**Calculated product of resistivity and mean free path and minimum optical phonon frequency for crystals that contain titanium**

Calculated with PBEsol in the unnamed code, the product of resistivity and mean free path and minimum optical phonon frequency of 13 crystals that contain titanium are listed here.

| crystal | resistivity × mean free path (×10⁻¹⁶ Ω m²) | min. optical phonon at Γ (cm⁻¹) |
|---|---|---|
| TiAl3 (Cu3Au type) | 9.10 | 263 |
| Li2TiAl (Heusler) | 14.44 | 240 |
| TiAlRu (I4mm) | 13.79 | 192 |
| TiTaN2 (P-6m2) | 10.86 | 182 |
| TiWN (R3m) | 10.19 | 178 |
| Ti2MoCN2 (I4/mmm) | 7.39 | 161 |
| TiMoSi (P3m1) | 14.46 | 147 |
| TiCuPtW (P4mm) | 10.29 | 141 |
| HfTiAl4 (F-43m) | 56.30 | 137 |
| TiTaSi (P4/nmm) | 14.45 | 135 |
| TiIrRuGe (P4mm) | 11.71 | 93 |
| TiCu (P3m1) | 13.89 | 84 |
| TiTaRu2 (P-6m2) | 8.28 | -47 |

At the ends of the minimum optical phonon frequency range stand TiTaRu2, with -47 cm⁻¹, and TiAl3, with 263 cm⁻¹. In these data, minimum optical phonon frequency does not follow product of resistivity and mean free path in any clear way.

Phonon frequencies below zero in the table are imaginary ones. Their presence means the structure does not hold in this form. Not all of these crystals are necessarily possible to make, which these calculations cannot show, and some exist only on paper.